Given below are maximum atomic spin moment and formation energy of 8 crystals of space group Cmcm that contain germanium, as calculated with PBE using VASP. The mean atomic mass column is fixed by composition and is not a result of the calculations.

```
crystal       mean atomic mass (u)  max. spin moment of an atom (μB)  formation energy (eV/atom)
Nb2FeGe4                     76.03                              2.53                       -0.23
Sc3Ni2Si2Ge                  47.63                              0.00                       -0.88
Sr2Ca2Fe4Ge3                 63.33                              2.13                       -0.17
Ga3Co5SiGe                   60.45                              0.24                       -0.26
YCo6Ge6                      67.56                              0.00                       -0.34
FePt2Ge2                    118.25                              2.57                       -0.27
Sr2V2Ir4Ge3                 114.90                              0.00                       -0.34
Ga3Fe2Ni3Ge2                 64.22                              1.23                       -0.24
```

The highest formation energy is found for Sr2Ca2Fe4Ge3 (-0.17 eV/atom), the lowest for Sc3Ni2Si2Ge (-0.88 eV/atom). A tendency is seen: as the maximum atomic spin moment rises, the formation energy mostly rises with it. Compare FePt2Ge2 (maximum atomic spin moment 2.57 μB, formation energy -0.27 eV/atom) with Sr2Ca2Fe4Ge3 (maximum atomic spin moment 2.13 μB, formation energy -0.17 eV/atom). FePt2Ge2 has the larger maximum atomic spin moment, yet the lower formation energy. A mean formation energy of -0.23 eV/atom is found for the 4 crystals that contain iron, against -0.46 eV/atom for the rest.